# Crystals of space group Cm that contain nitrogen: density and mean nearest-neighbour distance

The density and mean nearest-neighbour distance given here for 11 crystals of space group Cm that contain nitrogen are calculated values (PET-OMat-S, UPET 0.3.1). The mean atomic mass is not a calculated result but follows directly from the chemical formula.

| crystal | mean atomic mass (u) | density (g/cm³) | mean nearest-neighbour distance (Å) |
|---|---|---|---|
| AlBPN | 20.69 | 2.870 | 1.80 |
| Ga3AlN4 | 36.52 | 5.288 | 1.94 |
| AlGaAsN | 46.41 | 4.677 | 2.08 |
| Y2ScGa2InN6 | 46.76 | 6.201 | 2.18 |
| Ga2In3N5 | 55.39 | 6.460 | 2.03 |
| Ga3Sb3As2N4 | 65.03 | 5.801 | 2.11 |
| Zr3Hf2MoN6 | 67.55 | 9.681 | 2.24 |
| Ga4In2As5N | 74.76 | 5.357 | 2.36 |
| Hf2NbW2N5 | 88.76 | 13.321 | 2.18 |
| Hf5PCN3 | 97.75 | 12.367 | 2.25 |
| GaIn7Sb7N | 108.74 | 5.567 | 2.65 |

The mean nearest-neighbour distance tends to increase with the mean atomic mass: crystals whose mean atomic mass is higher mostly have a larger mean nearest-neighbour distance. Ga3Sb3As2N4 and Y2ScGa2InN6 do not follow this trend. Ga3Sb3As2N4 has the higher mean atomic mass (65.03 u against 46.76 u), but its mean nearest-neighbour distance is smaller (2.11 Å against 2.18 Å). Of the crystals in the table, GaIn7Sb7N has the largest mean nearest-neighbour distance (2.65 Å) and AlBPN the smallest mean nearest-neighbour distance (1.80 Å).